# Crystals of space group Cmmm and their density and volume per atom

For 13 crystals of space group Cmmm, we calculated the density and volume per atom with PBE, running VASP. Here is what came out.

| crystal | density (g/cm³) | volume per atom (Å³) |
|---|---|---|
| MgCd3O4 | 6.96 | 12.7 |
| Co | 7.57 | 12.9 |
| TeO5 | 3.71 | 15.5 |
| AlRu | 6.77 | 15.7 |
| Ta4Ga | 13.45 | 19.6 |
| NaTi | 2.74 | 21.5 |
| GaS5 | 2.76 | 23.1 |
| BeSe2 | 3.48 | 26.5 |
| NdBi2S3 | 6.84 | 26.6 |
| Nd4O | 6.86 | 28.7 |
| SmZn3I2 | 5.69 | 29.2 |
| Hf3Br2 | 7.72 | 29.9 |
| Sb2Se3 | 3.72 | 42.9 |

The density is highest for Ta4Ga and lowest for NaTi, with values of 13.45 g/cm³ and 2.74 g/cm³. The density and the volume per atom don't seem to be connected in any clear way here.

Throughout, density means mean atomic mass over volume per atom. In units of u and Å³ this ratio is converted to g/cm³ with a factor of 1.6605. AlRu and Nd4O have almost the same density (6.77 g/cm³ and 6.86 g/cm³), but their volume per atom differs clearly, 15.7 Å³ against 28.7 Å³.